## Calculated gap between filled and empty levels and maximum atomic spin moment of point defects in crystals that contain oxygen

Listed below are 8 point defects in crystals that contain oxygen together with their gap between filled and empty levels and maximum atomic spin moment. These values were obtained from calculations with r2SCAN performed in the unnamed plane-wave code.

<table>
<tr><th>crystal</th><th>crystal structure</th><th>defect</th><th>gap between filled and empty levels (eV)</th><th>max. spin moment of an atom (μB)</th></tr>
<tr><td>In2O3</td><td>R-3c</td><td>3.57% Au</td><td>0.673</td><td>0.886</td></tr>
<tr><td>Mg2Zn3O5</td><td>Imm2</td><td>Cu-doped, cell of 30 atoms</td><td>0.600</td><td>0.653</td></tr>
<tr><td>In2Si2O7</td><td>C2/m</td><td>Pb-doped, cell of 33 atoms</td><td>0.363</td><td>0.209</td></tr>
<tr><td>Si3GeO8</td><td>C2</td><td>Al-doped, cell of 48 atoms</td><td>0.106</td><td>0.174</td></tr>
<tr><td>Y2O3</td><td>P-3m1</td><td>Ba-doped, cell of 45 atoms</td><td>0.000</td><td>0.136</td></tr>
<tr><td>SnSiO4</td><td>C222_1</td><td>Ga-doped, cell of 24 atoms</td><td>0.000</td><td>0.133</td></tr>
<tr><td>ZnRh2O4</td><td>spinel</td><td>Rh vacancy, cell of 55 atoms</td><td>0.000</td><td>0.087</td></tr>
<tr><td>SiO2</td><td>I-42d</td><td>25% Li</td><td>0.000</td><td>0.617</td></tr>
</table>

On the whole, the maximum atomic spin moment increased with the gap between filled and empty levels, so that crystals with a larger gap between filled and empty levels mostly had a larger maximum atomic spin moment. An exception to this tendency was Al-doped Si3GeO8: its gap between filled and empty levels was larger than that of SiO2 with 25% Li (0.106 eV against 0.000 eV), yet its maximum atomic spin moment was smaller (0.174 μB against 0.617 μB).